### Formation energy, volume per atom and density across crystals that contain gallium

I ran PBEsol calculations in the unnamed plane-wave code for 10 crystals that contain gallium, and the table collects the resulting formation energy, volume per atom and density. The average atomic mass is just a consequence of the composition, so it is not an output of the calculations.

```
crystal              formation energy (eV/atom)  volume per atom (Å³)  density (g/cm³)  mean atomic mass (u)
GaB3P2N2 (Cm)                           -0.2187                  11.0              3.6                 24.01
Al2GaB5N8 (Pm)                          -0.9226                   7.7              3.9                 18.11
Sc2Al3GaN6 (C2/m)                       -1.3328                   9.5              4.8                 27.05
Ga5SbAsP3 (R3m)                         -0.2823                  22.2              4.8                 63.82
Al3Ga4InSb6As2 (Pm)                     -0.1483                  27.9              5.0                 84.69
AlGaO3 (R3c)                            -2.5084                   9.1              5.3                 28.94
GaIn3As4 (Cm)                           -0.2104                  26.8              5.5                 89.23
GaInSe2 (P4/nbm)                        -0.3942                  24.5              5.8                 85.62
ScGa4In3O12 (C2/m)                      -2.0295                  11.4              6.3                 43.01
GaInTe3 (R32)                           -0.1489                  29.6              6.4                113.47
```

- Crystals with a higher mean atomic mass tend to have a higher density as well, though this is a tendency rather than a strict rule.
- Ga5SbAsP3 and AlGaO3 are a case where the trend breaks. Although Ga5SbAsP3 has the higher mean atomic mass, at 63.82 u versus 28.94 u, its density is lower, at 4.8 g/cm³ versus 5.3 g/cm³.
- Heavier atoms do not make Ga5SbAsP3 denser here, because they take up more room than those of AlGaO3: 22.2 Å³ per atom against 9.1 Å³. Density is mean atomic mass over volume per atom, and in this case the larger volume wins out.
- GaInTe3 has the highest density, at 6.4 g/cm³, while GaB3P2N2 has the lowest, at 3.6 g/cm³.